### Comparing band gap, onset of strong absorption and effective hole mass across crystals that contain nitrogen

Below are 11 crystals that contain nitrogen. Their band gap, onset of strong absorption and effective hole mass come from calculations with r2SCAN, run in VASP 6.6.1. The mean atomic mass follows from the formula alone. No calculation of the crystal is needed for it.

| crystal | band gap (eV) | onset of absorption above 10 per μm (eV) | hole mass (mₑ) | mean atomic mass (u) |
|---|---|---|---|---|
| Si2PN3 (P2_1) | 2.37 | 3.155 | 0.79 | 22 |
| Sc3Ga5N8 (I-4m2) | 2.49 | 3.884 | 1.52 | 37 |
| ScB3N4 (P-43m) | 3.32 | 4.090 | 1.61 | 17 |
| Mg2PN3 (Cmc2_1) | 4.36 | 5.674 | 1.16 | 20 |
| CuCSN (P6_3mc) | 2.17 | 3.290 | 0.79 | 30 |
| Al3B3SbP2N3 (P31m) | 0.88 | 2.842 | 0.39 | 28 |
| GaN (zinc blende) | 2.12 | 3.841 | 0.38 | 42 |
| Al6As5N (P31m) | 1.28 | 3.162 | 0.34 | 46 |
| Si5SnN8 (Pm) | 3.56 | 4.861 | 1.22 | 27 |
| ZnSiN2 (Pna2_1) | 3.90 | 5.344 | 1.17 | 30 |
| CuSeCN (P6_3mc) | 2.17 | 3.379 | 0.58 | 42 |

Of all the crystals here, Mg2PN3 has the highest onset of strong absorption, with 5.674 eV. The lowest onset of strong absorption is found for Al3B3SbP2N3, with 2.842 eV. On the whole, a higher onset of strong absorption goes with a larger band gap in this table. A few crystals may not follow this. Not every pair fits. Compare GaN (onset of strong absorption 3.841 eV, band gap 2.12 eV) with Si2PN3 (onset of strong absorption 3.155 eV, band gap 2.37 eV). The onset of strong absorption is higher for GaN, and yet the band gap is smaller.